## Selected crystals of space group P2/m that contain fluorine: calculated density, lattice parameter c and volume per atom

Listed below are 7 crystals of space group P2/m that contain fluorine with their density, lattice parameter c and volume per atom. All values were computed with r2SCAN using VASP 6.6.1.

```
crystal   density (g/cm³)   c (Å)  volume per atom (Å³)
NbCuBr2F              5.4  7.8476                 20.56
VCuI2F                5.3  7.7862                 24.22
BaSnF6                4.8  7.5575                 16.16
BaTiF6                4.1  7.4024                 15.16
VCuBr2F               4.8  7.1605                 20.45
BaSiF6                4.2  7.0005                 13.73
VCuCl2F               3.8  6.6762                 18.00
```

The table shows a broad positive relation between lattice parameter c and density: a larger lattice parameter c usually accompanies a higher density. The trend does not hold for BaTiF6 relative to VCuBr2F: lattice parameter c 7.4024 Å against 7.1605 Å, density 4.1 g/cm³ against 4.8 g/cm³. The crystal with the larger lattice parameter c thus has the lower density. The lattice parameter c ranges from 6.6762 Å for VCuCl2F to 7.8476 Å for NbCuBr2F. Whether each of these crystals can actually be made is not determined by such calculations, and some are known only on paper.